This table brings together 10 crystals of space group P4/nmm that contain tellurium and reports their volume per atom and density, which we compute with PBE in the unnamed plane-wave code. The calculations play no part in the mean atomic mass, which the formula already gives.

```
crystal	volume per atom (Å³)	mean atomic mass (u)	density (g/cm³)
RbSnTe	36.70	110.59	5.0
Te	40.99	127.60	5.2
Te2O	26.80	90.40	5.6
SnTe	33.96	123.16	6.0
In2Te2O	26.59	100.17	6.3
TeO	16.83	71.80	7.1
PdSbTe	25.04	118.59	7.9
ZnOsTe	18.99	127.74	11.2
Hf4Te	24.26	168.31	11.5
PtW5Te	18.19	177.41	16.2
```

At the top of the range in volume per atom stands Te with 40.99 Å³. At the bottom stands TeO with 16.83 Å³. Crystals with a higher density tend to have a smaller volume per atom. Compare Hf4Te with TeO: the density of Hf4Te, 11.5 g/cm³, exceeds that of TeO, 7.1 g/cm³, yet the volume per atom of Hf4Te, 24.26 Å³, is larger than the 16.83 Å³ of TeO. The higher density of Hf4Te compared with TeO comes from heavier atoms: its mean atomic mass is 168.31 u, against 71.80 u. This outweighs its larger volume per atom.